For 17 crystals of space group P-3m1 we list here the band gap, density and volume per atom, which were obtained from calculations with MS2, carried out in VASP 6.6.1. Unlike the other columns, the mean atomic mass requires no calculation of this kind, since it is fixed by the formula alone.

```
crystal   band gap (eV)  mean atomic mass (u)  density (g/cm³)  volume per atom (Å³)
Li2HfN2           2.068                  44.1            7.531                   9.7
Li2SnN2           2.362                  32.1            5.384                   9.9
Li2ZrN2           1.964                  26.6            4.414                  10.0
Hf2TiC3           0.000                  73.5           10.544                  11.6
Hf2TaC3           0.000                  95.7           13.477                  11.8
Mg2CdN2           0.542                  37.8            4.985                  12.6
CaMg2N2           2.410                  23.3            2.976                  13.0
Y2O3              4.488                  45.2            5.573                  13.5
FeMo2             0.000                  82.6            9.703                  14.1
SrMg2N2           2.112                  32.8            3.818                  14.3
Zr2SN2            0.830                  48.5            5.552                  14.5
Co5CuSn6          0.000                  89.2            8.897                  16.7
Cd3Pd2            0.000                 110.0            9.422                  19.4
Mg3Sb2            0.253                  63.3            4.061                  25.9
CaMg2Sb2          0.975                  66.4            3.885                  28.4
Cs2PtC2           1.234                  97.0            5.525                  29.1
Cs2PtSi2          0.482                 103.4            3.869                  44.4
```

The 3 crystals that contain lithium have a mean band gap of 2.131 eV, whereas the others average 0.952 eV. The mean atomic mass broadly moves against the band gap, so that crystals whose band gap is larger tend to have a mean atomic mass that is lower. The tendency does not hold everywhere. Compared with Li2ZrN2, Y2O3 has the larger band gap (4.488 eV against 1.964 eV) but a mean atomic mass that is higher, 45.2 u against 26.6 u.